**Minimum direct gaps of crystals of three elements**

The minimum direct gaps below are computed values. We got them with PBEsol0 in VASP 6.6.1, for 7 crystals of three elements. Structures first, then these numbers. The structures were relaxed with rev-vdW-DF2. Don't count the mean atomic mass as a result. It comes from the formula alone.

```
crystal,structure,minimum direct gap (eV),mean atomic mass (u)
GeSnO2,Cmc2_1,3.6,55.8
Ge2Sb2Te5,P-3m1,1.1,114.1
Sc2Ge2Te5,P-3m1,1.7,97.0
Sc2Ge2S5,P-3m1,2.0,43.9
Sc2Ge2Se5,P-3m1,1.8,70.0
GeSnS2,Pmn2_1,2.2,63.9
CdSnO2,Cmc2_1,2.8,65.8
```

The minimum direct gap and the mean atomic mass mostly pull in opposite directions. The crystals with the larger minimum direct gap tend to have the lower mean atomic mass. Here's an exception. The minimum direct gap of CdSnO2, 2.8 eV, is larger than the 2.0 eV of Sc2Ge2S5. Even so, the mean atomic mass of CdSnO2 is higher: 65.8 u, where Sc2Ge2S5 has 43.9 u.